The table lists the mean nearest-neighbour distance and lattice parameter c of 15 crystals of space group P6_222. All values were calculated with PBEsol in CP2K.

<table>
<tr><th>crystal</th><th>mean nearest-neighbour distance (Å)</th><th>c (Å)</th></tr>
<tr><td>SiO2</td><td>1.6219</td><td>5.5851</td></tr>
<tr><td>GeO2</td><td>1.7568</td><td>5.9706</td></tr>
<tr><td>TiO2</td><td>1.8120</td><td>6.2869</td></tr>
<tr><td>SnO2</td><td>1.9598</td><td>6.6743</td></tr>
<tr><td>SnS2</td><td>2.4500</td><td>7.9614</td></tr>
<tr><td>CrSi2</td><td>2.4582</td><td>6.3290</td></tr>
<tr><td>MoSi2</td><td>2.5566</td><td>6.5772</td></tr>
<tr><td>WSi2</td><td>2.5674</td><td>6.6186</td></tr>
<tr><td>NbSi2</td><td>2.5820</td><td>6.5951</td></tr>
<tr><td>SnSe2</td><td>2.5951</td><td>8.1514</td></tr>
<tr><td>VGe2</td><td>2.6052</td><td>6.6161</td></tr>
<tr><td>TaGe2</td><td>2.6788</td><td>6.7911</td></tr>
<tr><td>NbGe2</td><td>2.6865</td><td>6.8172</td></tr>
<tr><td>TiGe2</td><td>2.6885</td><td>6.8411</td></tr>
<tr><td>WAs2</td><td>2.7147</td><td>7.5343</td></tr>
</table>

- On the whole, the lattice parameter c and the mean nearest-neighbour distance rise together, though not in every case.
- SnS2 and VGe2 go against this. SnS2 has the larger lattice parameter c (7.9614 Å against 6.6161 Å), yet its mean nearest-neighbour distance is smaller (2.4500 Å against 2.6052 Å).
- Here is a further case. MoSi2 has a lattice parameter c of 6.5772 Å and a mean nearest-neighbour distance of 2.5566 Å. SnO2 has a larger lattice parameter c of 6.6743 Å, yet its mean nearest-neighbour distance is smaller, at 1.9598 Å.
- Going down the group, the lattice parameter c rises at each step: CrSi2 6.3290 Å, MoSi2 6.5772 Å, WSi2 6.6186 Å.